Table of change in volume per atom, distance to the site's neighbours and substitution energy: copper-doped crystals

For 9 copper-doped crystals, the change in volume per atom, distance to the site's neighbours and substitution energy were calculated with PET-OMAD-S, using UPET 0.3.1. The values are collected below.

| crystal | crystal structure | defect | change in volume (%) | mean distance to neighbours (Å) | substitution energy (eV) |
|---|---|---|---|---|---|
| HfN | rock salt | Cu-doped, cell of 54 atoms | -0.122 | 2.319 | 3.7 |
| CoNiSi4 | R-3m | Cu-doped, cell of 24 atoms | 0.203 | 2.513 | 1.1 |
| V6GaSi | Pm-3 | Cu-doped, cell of 32 atoms | -0.554 | 2.601 | 1.1 |
| Sn2TeS | R-3m | Cu-doped, cell of 28 atoms | -1.870 | 2.750 | 0.8 |
| CaPt2 | cubic Laves | Cu-doped, cell of 24 atoms | -0.711 | 2.616 | 0.7 |
| HfIr3 | Cu3Au type | Cu-doped, cell of 32 atoms | -0.335 | 2.767 | 0.6 |
| In2Ag9Sn | P2/m | Cu-doped, cell of 24 atoms | -1.288 | 2.892 | 0.3 |
| Li3Ag | P6_3/mmc | Cu-doped, cell of 24 atoms | -3.796 | 2.749 | 0.2 |
| Au5Sn | R32 | Cu-doped, cell of 24 atoms | -1.214 | 2.871 | 0.1 |

Sorting by change in volume per atom roughly sorts by substitution energy as well, in the same direction. Cu-doped HfIr3 and Cu-doped Sn2TeS go the other way. Although the change in volume per atom of Cu-doped HfIr3 is larger (-0.335 % versus -1.870 %), its substitution energy of 0.6 eV is lower than the 0.8 eV found for Cu-doped Sn2TeS.

The defects are neutral, and their energies are for atoms exchanged with the pure elements.